# Table: Poisson's ratio, volume per atom and Debye temperature for crystals of space group Pm

Below are calculated Poisson's ratio, volume per atom and Debye temperature for 14 crystals of space group Pm. The method throughout is MACE-MPA-0, and the code is MACE. Keep in mind that the mean atomic mass is fixed by the formula and is not an output of the calculations.

| crystal | Poisson's ratio | volume per atom (Å³) | elastic Debye temperature (K) | mean atomic mass (u) |
|---|---|---|---|---|
| ZrNb3C2N2 | 0.3634 | 11.7 | 504.5 | 52.7 |
| MgZnCu2O4 | 0.4002 | 12.0 | 343.0 | 35.1 |
| CoRu3Si2Ge2 | 0.2731 | 14.0 | 469.2 | 70.4 |
| Zn6TeSe3S2 | 0.3030 | 23.4 | 263.9 | 68.4 |
| Ti3PtSi4 | 0.3463 | 14.6 | 362.5 | 56.4 |
| NiPdIr2Si3Ge | 0.3153 | 14.4 | 366.1 | 88.3 |
| In3SbAsP | 0.3268 | 30.6 | 207.4 | 95.4 |
| Co2NiPdSi3Ge | 0.3125 | 12.9 | 451.7 | 55.0 |
| Ga7InAs8 | 0.2925 | 24.5 | 271.7 | 75.1 |
| Ni4Pt4Si5Ge3 | 0.3212 | 14.3 | 344.0 | 85.8 |
| Co2NiPdGe4 | 0.3078 | 14.1 | 362.9 | 71.7 |
| PdPtSiGe | 0.3400 | 15.8 | 294.5 | 100.6 |
| Al2In2SbAs2P | 0.3119 | 26.8 | 267.2 | 73.3 |
| La3TiO6 | 0.3502 | 15.4 | 331.4 | 56.1 |

Of all the entries, ZrNb3C2N2 has the highest Debye temperature, at 504.5 K, and In3SbAsP has the lowest, at 207.4 K. Crystals with a higher Debye temperature tend to have a smaller volume per atom, though this is a tendency and not a strict rule.

An exception to watch for is NiPdIr2Si3Ge. Its Debye temperature of 366.1 K is above the 343.0 K of MgZnCu2O4, and still its volume per atom (14.4 Å³) is larger than that of MgZnCu2O4 (12.0 Å³). Averaged over the 3 crystals that contain indium, the Debye temperature is 248.8 K, compared with 372.2 K for the remaining ones.